## Computed maximum atomic spin moment and maximum gap near the Fermi level across point defects in crystals that contain nitrogen

The table lists the maximum atomic spin moment and maximum gap near the Fermi level of 6 point defects in crystals that contain nitrogen, calculated with r2SCANh in VASP 6.6.1. Structures come from a prior relaxation with PBEsol.

| crystal | crystal structure | defect | max. spin moment of an atom (μB) | max. gap near the Fermi level (eV) |
|---|---|---|---|---|
| AlN | wurtzite | 6.25% Pb, +1% biaxial strain in the (0001) plane | 0.190 | 2.33 |
| Ge3N4 | Fd-3m | 16.7% In | 0.156 | 2.04 |
| Si3N4 | P31c | Sb-doped, cell of 28 atoms | 0.236 | 1.83 |
| GaAlN2 | R3m | Pb-doped, cell of 28 atoms | 0.166 | 1.83 |
| NaLi3H8N4 | I-4 | Li vacancy (6-fold site), cell of 31 atoms | 0.366 | 1.77 |
| B2PN | Cm | P vacancy (site 2 of 3), cell of 35 atoms | 0.332 | 1.17 |

Crystals with a larger maximum gap near the Fermi level mostly have a smaller maximum atomic spin moment. Compare AlN with 6.25% Pb with Ge3N4 with 16.7% In: the maximum gap near the Fermi level is 2.33 eV against 2.04 eV, while the maximum atomic spin moment is 0.190 μB against 0.156 μB, so AlN with 6.25% Pb has the larger maximum atomic spin moment despite the larger maximum gap near the Fermi level. At 0.366 μB, the maximum atomic spin moment of the Li vacancy in NaLi3H8N4 is the largest in the set, and at 0.156 μB, that of Ge3N4 with 16.7% In is the smallest.